Listed below are the effective electron masses of 16 crystals that contain oxygen. The values were calculated with FLEUR MaX-R8.1 at the WC level. The crystal structures had been relaxed beforehand with PBEsol. Mean atomic masses were obtained from the formulae rather than from the calculations.

\begin{tabular}{lrrr}
\hline
crystal & structure & mean atomic mass (u) & electron mass (mₑ) \\
\hline
SiO2 & rutile & 20.0 & 0.442 \\
TiSiO4 & I4\_1md & 23.3 & 1.906 \\
BaTi2SnO6 & Amm2 & 44.8 & 0.997 \\
NaLi7O4 & Cm & 11.3 & 0.648 \\
K2O & rutile & 31.4 & 0.386 \\
Ba2TaAlO6 & Fm-3m & 57.9 & 0.842 \\
GeO2 & rutile & 34.9 & 0.229 \\
Ba2TiPbO6 & Fm-3m & 62.6 & 0.377 \\
ScAlGa2O6 & R3 & 30.7 & 0.371 \\
MgZnAl4O8 & F-43m & 23.3 & 0.361 \\
SrHfAl2O6 & P4/mmm & 41.6 & 0.551 \\
Sr2VGaO6 & Fm-3m & 39.2 & 1.522 \\
MnGa2O4 & spinel & 36.9 & 0.163 \\
KAuO2 & P2\_1/c & 67.0 & 0.813 \\
HfO2 & rutile & 70.2 & 0.714 \\
Si2GeSnO8 & P-1 & 31.3 & 0.316 \\
\hline
\end{tabular}

No clear relation between effective electron mass and mean atomic mass is apparent in this set. A mean effective electron mass of 1.093 mₑ is found for the 3 crystals that contain titanium, and of 0.566 mₑ for the others. The upper end of the effective electron mass range is occupied by TiSiO4 (1.906 mₑ) and the lower end by MnGa2O4 (0.163 mₑ). Similar effective electron masses are obtained for Ba2TiPbO6 and ScAlGa2O6 (0.377 mₑ against 0.371 mₑ), whereas their mean atomic masses are clearly distinct (62.6 u against 30.7 u).